### Maximum zone-centre phonon frequency without LO shift, bulk modulus and density in crystals of space group P2_1/m

The table below lists 12 crystals of space group P2_1/m. For each crystal it gives the maximum zone-centre phonon frequency without LO shift, bulk modulus and density. All values were calculated with MACE-MPA-0 in MACE.

| crystal | max. phonon at Γ, no LO shift (cm⁻¹) | bulk modulus (GPa) | density (g/cm³) |
|---|---|---|---|
| CaMgH4 | 1397.7 | 41.7 | 1.7 |
| TiVSi2 | 437.5 | 149.2 | 4.7 |
| WMoO6 | 981.3 | 135.2 | 5.4 |
| BaHfAl2O6 | 882.6 | 70.6 | 5.4 |
| Sn3Te2 | 116.4 | 31.2 | 6.1 |
| Hf2GeN4 | 674.0 | 95.2 | 7.8 |
| ZrHfCoP | 297.3 | 140.8 | 9.2 |
| CuAg | 196.6 | 99.2 | 9.4 |
| PdPtSi2 | 349.0 | 164.0 | 9.9 |
| CoNiRu | 207.4 | 214.2 | 10.0 |
| ZrTa3C4 | 650.9 | 355.1 | 12.2 |
| Pt2SiGe | 351.9 | 171.1 | 12.8 |

There is a tendency in the table. Crystals with a higher density generally show a higher bulk modulus. It holds for most crystals, but not necessarily for all. The trend has exceptions, and Hf2GeN4 and TiVSi2 are one example. Hf2GeN4 has a higher density than TiVSi2 (7.8 g/cm³ versus 4.7 g/cm³). Still, the bulk modulus of Hf2GeN4 is lower (95.2 GPa versus 149.2 GPa). Let us start with the density. Pt2SiGe has the highest density in the table, at 12.8 g/cm³. CaMgH4 has the lowest, at 1.7 g/cm³.